### The distance to the site's neighbours, change in volume per atom and substitution energy of point defects in crystals that contain phosphorus

Using UPET 0.3.1 with PET-OMat-S, the distance to the site's neighbours, change in volume per atom and substitution energy were calculated for 8 point defects in crystals that contain phosphorus, and the table below gives the values.

| crystal | crystal structure | defect | mean distance to neighbours (Å) | change in volume (%) | substitution energy (eV) |
|---|---|---|---|---|---|
| In2SbP | P3m1 | Te-doped, cell of 36 atoms | 2.9238 | 0.427 | -0.564 |
| In4As3P | R3m | S-doped, cell of 32 atoms | 2.7093 | -0.022 | -0.472 |
| HfPN3 | Amm2 | Si-doped, cell of 30 atoms | 1.7750 | 0.694 | -0.365 |
| CdGeP2 | I-42d | Ta-doped, cell of 32 atoms | 2.3988 | 0.925 | 0.250 |
| Cu2AgPS4 | Pmn2_1 | Se-doped, cell of 32 atoms | 2.4337 | 1.183 | 0.298 |
| Al4AsP3 | Amm2 | Te-doped, −1.2% biaxial strain in the (001) plane, cell of 32 atoms | 2.6375 | 0.650 | 0.752 |
| Lu4P2S3 | P-6m2 | Ge-doped, cell of 27 atoms | 3.1162 | 1.191 | 1.127 |
| AlIn5As2P4 | P3m1 | Si-doped, cell of 48 atoms | 2.5616 | -0.159 | 1.361 |

With 3.1162 Å, Ge-doped Lu4P2S3 shows the largest distance to the site's neighbours of the set, whereas Si-doped HfPN3, at 1.7750 Å, shows the smallest distance to the site's neighbours. Within this set, the distance to the site's neighbours and the change in volume per atom do not follow each other in any clear way.